# Calculated minimum optical phonon frequency and density of crystals of four elements

Below are calculated values for 6 crystals of four elements. The table gives the minimum optical phonon frequency and density, computed with MACE-MPA-0+D3(BJ) in MACE. The mean atomic mass column is not computed. It is fixed by the chemical formula.

| crystal | structure | mean atomic mass (u) | min. optical phonon at Γ (cm⁻¹) | density (g/cm³) |
|---|---|---|---|---|
| TaAg3Sb2O9 | P-3m1 | 59.5 | -133 | 7.854 |
| Sr2HfPbO6 | P4/mmm | 65.7 | -87 | 7.457 |
| Cu2HgSiSe4 | I-4 | 84.0 | 41 | 6.199 |
| BaZrAl2O6 | I-42m | 37.9 | -240 | 5.758 |
| Ga5In3TeSe7 | Cm | 85.8 | 20 | 5.205 |
| Al2GaIn2As5 | Cm | 72.8 | 52 | 4.852 |

The highest minimum optical phonon frequency belongs to Al2GaIn2As5, at 52 cm⁻¹. The lowest belongs to BaZrAl2O6, at -240 cm⁻¹. The mean atomic mass and the minimum optical phonon frequency tend to rise together. A higher mean atomic mass usually comes with a higher minimum optical phonon frequency. Ga5In3TeSe7 and Al2GaIn2As5 break the tendency. With 85.8 u, Ga5In3TeSe7 has a higher mean atomic mass than Al2GaIn2As5, which has 72.8 u. Yet the minimum optical phonon frequency of Ga5In3TeSe7, 20 cm⁻¹, is lower than that of Al2GaIn2As5, 52 cm⁻¹. The phonon table lists imaginary frequencies as negative numbers. Such a frequency shows that the structure is not stable in this form. Some of these crystals exist only on paper. The calculations do not show whether all of them can be made.